**Crystals that contain sodium and their elastic constant C11 and Young's modulus**

For 9 crystals that contain sodium, we calculated the elastic constant C11 and Young's modulus with PBE as implemented in the unnamed plane-wave code. Calculations such as these cannot show whether every crystal in the set can be made. Some are known only on paper.

| crystal | structure | C11 (GPa) | Young's modulus (GPa) |
|---|---|---|---|
| NaLaZr2O6 | P4/mmm | 290.35 | 194.08 |
| NaLi3Nb2Sb2O12 | R3 | 239.09 | 221.66 |
| NaTaO3 | R-3 | 206.92 | 99.86 |
| Ba2NaRuO6 | Fm-3m | 146.59 | 105.62 |
| NaBi | P4/mmm | 71.19 | 38.23 |
| NaBiTe2 | R-3m | 55.04 | 38.75 |
| Na3BiO4 | I-42m | 48.16 | 38.17 |
| Na3TlTe3 | Pm-3m | 44.03 | 15.21 |
| Na2CdGe | F-43m | 42.55 | 35.25 |

In most cases, the crystals with the higher Young's modulus also have the higher elastic constant C11. A departure from this pattern appears for NaLi3Nb2Sb2O12 and NaLaZr2O6. The Young's modulus is higher for NaLi3Nb2Sb2O12 (221.66 GPa) than for NaLaZr2O6 (194.08 GPa), yet the elastic constant C11 is lower for NaLi3Nb2Sb2O12 (239.09 GPa) than for NaLaZr2O6 (290.35 GPa). The mean elastic constant C11 is 186.22 GPa among the 5 crystals that contain oxygen and 53.20 GPa among the others. The elastic constant C11 is highest for NaLaZr2O6 and lowest for Na2CdGe.